### Calculated density and band gap for crystals that contain sulfur

Below are density and band gap for 6 crystals that contain sulfur. Every value comes from PBE calculations done in the unnamed code.

| crystal | structure | density (g/cm³) | band gap (eV) |
|---|---|---|---|
| Sn4SeS3 | I4/mmm | 5.238 | 0.16 |
| Cd5HgS6 | P2 | 5.674 | 0.71 |
| TlRuS3 | cubic perovskite | 6.356 | 0.00 |
| Sc2GaS | Cmmm | 3.257 | 0.00 |
| Mg3CdS4 | Pm-3m | 3.471 | 0.51 |
| ZrHfS3 | Immm | 4.850 | 0.00 |

Knowing the density of a crystal here says little about its band gap.